Computed values of the effective hole mass and effective electron mass are given for 6 sheets that contain tellurium. We used HSE06+D3 within VASP 6.6.1.

\begin{tabular}{lrrr}
\hline
crystal & form & hole mass (mₑ) & electron mass (mₑ) \\
\hline
Bi2Te3 & 2 layers & 0.6 & 0.1 \\
As2Te2S & single layer & 0.4 & 0.1 \\
SiBiTe3 & 3 layers & 0.7 & 0.1 \\
In2TeSe & single layer & 0.2 & 0.2 \\
InSiTe3 & 2 layers & 0.3 & 0.3 \\
YSiTe3 & 2 layers & 0.3 & 0.3 \\
\hline
\end{tabular}

We observe an inverse trend between the effective hole mass and the effective electron mass. Exceptions may occur. The trend does not hold for InSiTe3 and In2TeSe. InSiTe3 has an effective hole mass of 0.3 mₑ, which is larger than the 0.2 mₑ of In2TeSe. Its effective electron mass of 0.3 mₑ is still larger than the 0.2 mₑ of In2TeSe. At 0.7 mₑ, SiBiTe3 shows the largest effective hole mass of the set. In2TeSe shows the smallest, with 0.2 mₑ.